For 8 crystals of space group P-3m1 that contain selenium, the density and band gap were calculated with PBE. The calculations were run in the unnamed code, and the results are collected in the table. The mean atomic mass column is obtained from the formula alone, not from the calculations.

| crystal | density (g/cm³) | band gap (eV) | mean atomic mass (u) |
|---|---|---|---|
| PdPtSe2 | 10.02 | 0.0 | 114.9 |
| Lu2Se3 | 6.47 | 1.9 | 117.4 |
| Bi2Se5 | 5.84 | 0.0 | 116.1 |
| Ge2Se3 | 5.44 | 0.0 | 76.4 |
| SnSe2 | 5.04 | 0.8 | 92.2 |
| Mg3Se4 | 4.07 | 0.7 | 55.5 |
| CaSe | 3.70 | 1.8 | 59.5 |
| Mg5Se2 | 2.77 | 0.0 | 39.9 |

A nearly equal mean atomic mass (117.4 u and 116.1 u) does not imply a similar band gap, as is seen for Lu2Se3 and Bi2Se5, with 1.9 eV and 0.0 eV. The band gap cannot be told from the mean atomic mass here, since no clear relation between the two is found.

With PBE, volumes tend to come out slightly too large, and the densities correspondingly slightly too low.